**Computed change in volume per atom, density of states near the Fermi level, distance to the site's neighbours and substitution energy of aluminium-doped crystals**

Here I collect 14 aluminium-doped crystals and give their change in volume per atom, density of states near the Fermi level, distance to the site's neighbours and substitution energy, each calculated with PBEsol using the unnamed code.

| crystal | crystal structure | defect | change in volume (%) | DOS within 0.4 eV of the Fermi level (states/eV per atom) | mean distance to neighbours (Å) | substitution energy (eV) |
|---|---|---|---|---|---|---|
| GeSn6C5 | P3m1 | Al-doped, cell of 36 atoms | −1.54 | 0.111 | 1.9278 | −1.76 |
| In3Ni5AgAu7 | Amm2 | Al-doped, cell of 32 atoms | −1.26 | 0.616 | 2.7966 | −0.67 |
| AuSn | Cmcm | Al-doped, −1.5% biaxial strain in the (11-20) plane, cell of 32 atoms | −1.05 | 0.361 | 2.6818 | −0.13 |
| Hf2SiC | Pmn2_1 | Al-doped, cell of 32 atoms | −0.96 | 0.436 | 2.7503 | 0.71 |
| Ni4Si3Ge | R3 | Al-doped, cell of 32 atoms | −0.61 | 0.369 | 2.4504 | −1.34 |
| Pd2Pt2Si3Ge | Pm | Al-doped, cell of 32 atoms | −0.36 | 0.255 | 2.6247 | −0.97 |
| Si2GeSnC2 | P3m1 | Al-doped, cell of 36 atoms | 0.02 | 0.140 | 1.9624 | 0.11 |
| NiSi | Pnma | Al-doped, cell of 32 atoms | 0.43 | 0.257 | 2.4707 | 0.08 |
| Pt2MoSi3 | Pmc2_1 | Al-doped, cell of 24 atoms | 0.44 | 0.200 | 2.6174 | −0.19 |
| TiTa2Si2 | P4/mbm | Al-doped, cell of 30 atoms | 0.63 | 0.326 | 2.6240 | 1.11 |
| Hf3Si2 | P4/mbm | Al-doped, cell of 30 atoms | 0.69 | 0.662 | 2.7586 | 1.36 |
| Ti10Si3Ge3 | P-62m | Al-doped, cell of 32 atoms | 0.81 | 0.718 | 2.7480 | 1.48 |
| Si3C | Pm | Al-doped, cell of 24 atoms | 1.32 | 0.129 | 2.0732 | −0.56 |
| VB2 | P6/mmm | Al-doped, cell of 24 atoms | 5.64 | 0.402 | 1.9339 | 4.58 |

The largest distance to the site's neighbours in the table belongs to Al-doped In3Ni5AgAu7, at 2.7966 Å, and the smallest to Al-doped GeSn6C5, at 1.9278 Å. Crystals with a larger distance to the site's neighbours mostly have a higher density of states near the Fermi level as well. Compare Al-doped Pd2Pt2Si3Ge with Al-doped VB2. Although Al-doped Pd2Pt2Si3Ge has the larger distance to the site's neighbours, 2.6247 Å against 1.9339 Å, its density of states near the Fermi level of 0.255 states/eV per atom is lower than that of Al-doped VB2, 0.402 states/eV per atom. The mean distance to the site's neighbours is 2.1784 Å for the 4 crystals that contain carbon and 2.5706 Å for all other crystals here. In distance to the site's neighbours, Al-doped Hf2SiC and Al-doped Ti10Si3Ge3 are nearly twins (2.7503 Å and 2.7480 Å). In density of states near the Fermi level they are not, with 0.436 states/eV per atom for Al-doped Hf2SiC and 0.718 states/eV per atom for Al-doped Ti10Si3Ge3. The defects are neutral, and their energies are for atoms exchanged with the pure elements.